This table holds calculated net spin moment per atom, Fermi velocity and degree of spin polarisation near the Fermi level for 6 crystals of space group Cmmm. I ran the calculations in FLEUR MaX-R8.1 at the LDA level. All calculations start from structures that I relaxed earlier with PBEsol.

| crystal | net moment per atom (μB) | mean Fermi velocity (×10⁵ m/s) | degree of spin polarisation (%) |
|---|---|---|---|
| Fe2NiPt | 1.5 | 3.7 | 27 |
| CoCu | 0.7 | 3.0 | 65 |
| FePd3 | 1.0 | 3.0 | 57 |
| Ni3Ag | 0.4 | 2.1 | 70 |
| Ni3Cu | 0.3 | 2.1 | 56 |
| FeNi3 | 1.1 | 2.6 | 66 |

In most pairs of crystals, the one with the higher Fermi velocity also has the larger net spin moment per atom. I note CoCu and FeNi3 as one departure from the rule. The Fermi velocity of CoCu (3.0 ×10⁵ m/s) is higher than that of FeNi3 (2.6 ×10⁵ m/s), and still its net spin moment per atom, 0.7 μB, is smaller than 1.1 μB. A mean Fermi velocity of 3.1 ×10⁵ m/s is found for the 3 crystals that contain iron, against 2.4 ×10⁵ m/s for the remaining ones.